# Crystals of space group P3m1 that contain copper: basal-plane Drude plasma energy and volume per atom

Included here are 10 crystals of space group P3m1 that contain copper, each with its basal-plane Drude plasma energy and volume per atom. The calculations were carried out in VASP at the PBEsol level.

| crystal | basal-plane Drude plasma energy (eV) | volume per atom (Å³) |
|---|---|---|
| AlCoCu2 | 5.1 | 11.8 |
| AlCuIr2 | 5.3 | 13.5 |
| CoCuAg | 6.7 | 13.0 |
| AlCu | 6.9 | 13.5 |
| AlCuAg2 | 7.3 | 15.0 |
| Cu3AgPt2 | 7.5 | 13.6 |
| CuAuBiSb | 7.7 | 21.9 |
| In2Cu3Ag | 8.0 | 16.2 |
| In2CuAg | 8.2 | 19.2 |
| CuAgSn2 | 8.4 | 20.2 |

On the whole, volume per atom and basal-plane Drude plasma energy rise together: where the volume per atom is larger, the basal-plane Drude plasma energy tends to be higher as well. CuAuBiSb and In2CuAg go against this tendency. The volume per atom of CuAuBiSb is larger (21.9 Å³ compared with 19.2 Å³), but its basal-plane Drude plasma energy, at 7.7 eV, is lower than the 8.2 eV of In2CuAg. The values of volume per atom span from 11.8 Å³ (AlCoCu2) up to 21.9 Å³ (CuAuBiSb). AlCuIr2 (13.5 Å³) and Cu3AgPt2 (13.6 Å³) are almost matched in volume per atom, yet their basal-plane Drude plasma energy differs noticeably, at 5.3 eV and 7.5 eV respectively.